The work function and net spin moment per atom shown for these 9 films with (100) faces come from PBE calculations run in SIESTA.

\begin{tabular}{lrrrr}
\hline
crystal & crystal structure & film & work function (eV) & net moment per atom (μB) \\
\hline
TiNbO4(100) & P-42\_1m & 4.8 Å & 4.29 & 0.10 \\
CsFeMoP2(100) & I-4m2 & 7.9 Å & 3.08 & 0.58 \\
VPt3(100) & I4/mmm & 5.8 Å & 4.70 & 0.40 \\
FeNi3(100) & I4/mmm & 3.5 Å & 4.28 & 1.29 \\
MnCo2B3(100) & – & 8 Å, Mn at the surface & 3.08 & 0.55 \\
Fe3Co2Pd(100) & Cmmm & 6.0 Å & 4.43 & 2.15 \\
FePd3(100) & Pmmn & 4.4 Å & 4.86 & 1.06 \\
VO2(100) & P4\_2/mnm & 9.1 Å & 5.64 & 0.33 \\
TiTaO4(100) & I-4m2 & 7.9 Å & 3.60 & 0.06 \\
\hline
\end{tabular}

With almost equal work function, 4.29 eV for TiNbO4(100) and 4.28 eV for FeNi3(100), the two differ clearly in net spin moment per atom: 0.10 μB against 1.29 μB. The net spin moment per atom does not follow the work function in any clear way here.